# Net spin moment per atom, volume per atom and density for a set of crystals that contain aluminium

The table lists the net spin moment per atom, volume per atom and density of 6 crystals that contain aluminium. All values were calculated with r2SCAN in the unnamed plane-wave code.

| crystal | net moment per atom (μB) | volume per atom (Å³) | density (g/cm³) |
|---|---|---|---|
| MnAlNi2 (Heusler) | 1.191 | 11.98 | 6.9 |
| MnAlCdAgO4 (I-4) | 0.625 | 13.55 | 5.6 |
| TiAlCu (Imma) | 0.438 | 14.47 | 5.3 |
| TiAlAg2 (P4/mmm) | 0.306 | 16.62 | 7.3 |
| Al4CoAs4Se (R3m) | 0.300 | 22.68 | 4.0 |
| Al2CoPd6 (Cm) | 0.262 | 14.31 | 9.7 |

In this table, the net spin moment per atom tends to be smaller where the volume per atom is larger. TiAlAg2 has a larger volume per atom than Al2CoPd6, at 16.62 Å³ against 14.31 Å³. Yet its net spin moment per atom is larger, at 0.306 μB against 0.262 μB. Of all entries, Al4CoAs4Se shows the largest volume per atom (22.68 Å³). The smallest volume per atom belongs to MnAlNi2 (11.98 Å³).